### Computed volume per atom and density of crystals of the CsCl type

For 13 crystals of the CsCl type, volume per atom and density were calculated with AM05 in VASP. The table sums up what came out. Keep in mind that the mean atomic mass is taken from the formula rather than calculated.

| crystal | volume per atom (Å³) | density (g/cm³) | mean atomic mass (u) |
|---|---|---|---|
| BaHg | 34.826 | 8.06 | 169 |
| InIr | 16.494 | 15.46 | 154 |
| AuPd | 15.722 | 16.02 | 152 |
| TaRu | 15.399 | 15.21 | 141 |
| ZrOs | 17.048 | 13.71 | 141 |
| LiHg | 17.656 | 9.76 | 104 |
| ZrRu | 16.830 | 9.49 | 96 |
| CdCu | 15.455 | 9.45 | 88 |
| TiMo | 15.235 | 7.84 | 72 |
| TiZn | 14.916 | 6.30 | 57 |
| YMg | 26.780 | 3.51 | 57 |
| VCr | 11.870 | 7.20 | 51 |
| CaLi | 31.211 | 1.25 | 24 |

In most cases a higher mean atomic mass goes along with a higher density. BaHg and TaRu are a case where it does not hold. BaHg has 169 u for mean atomic mass and TaRu has 141 u, yet the density of BaHg is lower, at 8.06 g/cm³ against 15.21 g/cm³. The lower density of BaHg comes entirely from the space its atoms take up. Its volume per atom is 34.826 Å³, against 15.399 Å³ for TaRu, which more than cancels the heavier atoms. The highest density in the table belongs to AuPd, at 16.02 g/cm³, and the lowest to CaLi, at 1.25 g/cm³.